# Computed surface energy and mean nearest-neighbour distance across films with (100) faces

Using GPAW and PBEsol, we calculated the surface energy and mean nearest-neighbour distance of 18 films with (100) faces, and the table that follows lists them for each crystal.

```
crystal           crystal structure    film  surface energy (J/m²)  mean nearest-neighbour distance (Å)
Cs3I2Br(100)                   Cmmm   6.3 Å                  0.123                               3.7119
InCu2Au2Sn(100)                I4mm   6.0 Å                  1.019                               2.6514
Sc2GeTe2Se2(100)               Imm2   5.6 Å                  0.221                               2.6076
LaIrGe3(100)                   I4mm   4.4 Å                  1.204                               2.6000
SnP(100)                       I4mm   7.6 Å                  0.743                               2.5841
SrSi2(100)                 I4_1/amd   4.4 Å                  0.931                               2.5585
MoAs2(100)                     C2/m   7.9 Å                  1.378                               2.5491
TiMoSi2Ge2(100)                  C2   8.4 Å                  1.758                               2.5437
Ti2Si3Ge(100)                    C2   6.3 Å                  1.978                               2.5420
LiIr3(100)                     Imm2   5.3 Å                  2.958                               2.5190
SrCu2As2(100)                I4/mmm   8.3 Å                  0.877                               2.5180
Ta2AsP(100)                    Imm2  10.1 Å                  2.707                               2.4904
HfTiSi2(100)                 Pmn2_1   5.5 Å                  2.111                               2.4809
FeCoSi2(100)                   P2_1   4.4 Å                  2.467                               2.2730
Ti3MoN2(100)                   Imm2   4.1 Å                  2.018                               2.0332
Si2GeC(100)                  Pmn2_1   6.8 Å                  1.250                               1.9811
CoB(100)                       Pnma   7.6 Å                  3.527                               1.9237
RuWO4(100)                     Cmmm  10.1 Å                  1.694                               1.9151
```

On the whole, the surface energy falls as the mean nearest-neighbour distance rises: where the mean nearest-neighbour distance is larger, the surface energy is usually lower. Not every pair follows the trend. Compare LiIr3(100) and RuWO4(100): the mean nearest-neighbour distance is 2.5190 Å for LiIr3(100) and 1.9151 Å for RuWO4(100), while the surface energy is 2.958 J/m² and 1.694 J/m², so here the surface energy is higher for the crystal whose mean nearest-neighbour distance is larger. In mean nearest-neighbour distance, LiIr3(100) and SrCu2As2(100) hardly differ (2.5190 Å against 2.5180 Å). In surface energy, however, they do: 2.958 J/m² for LiIr3(100), 0.877 J/m² for SrCu2As2(100).